Comparing mean nearest-neighbour distance and surface energy across films with (311) faces

This table gives calculated mean nearest-neighbour distance and surface energy for 8 films with (311) faces. All values come from MACE-MPA-0 calculations that we run in MACE.

\begin{tabular}{lrrrr}
\hline
crystal & crystal structure & film & mean nearest-neighbour distance (Å) & surface energy (J/m²) \\
\hline
AlNi3(311) & Cu3Au type & 5.3 Å & 2.44 & 2.50 \\
CoSi2(311) & fluorite & 9.6 Å & 2.30 & 1.93 \\
Pt(311) & fcc & 3.5 Å & 2.67 & 1.79 \\
Al2Pt(311) & antifluorite & 14.2 Å & 2.52 & 1.50 \\
InPt3(311) & Cu3Au type & 4.8 Å & 2.67 & 1.49 \\
NiSi2(311) & fluorite & 19.5 Å & 2.33 & 1.36 \\
Au(311) & fcc & 12.5 Å & 2.86 & 0.86 \\
Cu2O(311) & Pn-3m & 6.4 Å & 1.90 & 0.74 \\
\hline
\end{tabular}

The largest mean nearest-neighbour distance we find is that of Au(311), 2.86 Å, and the smallest mean nearest-neighbour distance is that of Cu2O(311), 1.90 Å. The surface energy does not follow the mean nearest-neighbour distance in any clear way here.